### Distance to the site's neighbours and change in volume per atom of rhenium-doped crystals

The table lists the distance to the site's neighbours and change in volume per atom of 17 rhenium-doped crystals. All values were calculated with r2SCAN in the unnamed plane-wave code.

```
crystal	crystal structure	defect	mean distance to neighbours (Å)	change in volume (%)
Cu2ZnSnSe4	I-42m	Re-doped, cell of 40 atoms	2.3912	-1.368
HfN	rock salt	Re-doped, cell of 32 atoms	2.2721	-0.869
MnCo2Ge	Heusler	Re-doped, cell of 32 atoms	2.4722	1.559
WSiGe	Pmmn	Re-doped, cell of 24 atoms	2.6758	-0.335
MnAl12	Im-3	Re-doped, cell of 52 atoms	2.6919	0.724
NiSi2	fluorite	Re-doped, cell of 48 atoms	2.5327	0.442
MgO	rock salt	Re-doped, cell of 54 atoms	2.1847	0.679
GaP	zinc blende	Re-doped, cell of 32 atoms	2.2925	-0.205
InP	wurtzite	Re-doped, cell of 36 atoms	2.3136	-1.395
Cu2ZnSnS4	I-4	Re-doped, cell of 32 atoms	2.2321	2.542
BiFeO3	R3c	Re-doped, cell of 40 atoms	2.0058	0.916
W2B	I4/mcm	Re-doped, cell of 24 atoms	2.7517	-0.398
Ag	fcc	Re-doped, cell of 27 atoms	2.8839	-0.268
InCuSe2	I-42d	Re-doped, cell of 32 atoms	2.4110	-1.693
CoPtO2	R-3m	Re-doped, cell of 28 atoms	1.9850	0.209
AuSn	NiAs type	Re-doped, cell of 32 atoms	2.7751	-1.166
Ta2O5	Cmmm	Re-doped, cell of 28 atoms	1.9496	-0.595
```

At 2.542 %, the change in volume per atom of Re-doped Cu2ZnSnS4 is the largest in the set. At −1.693 %, that of Re-doped InCuSe2 is the smallest. The table shows no clear relation between the distance to the site's neighbours and the change in volume per atom.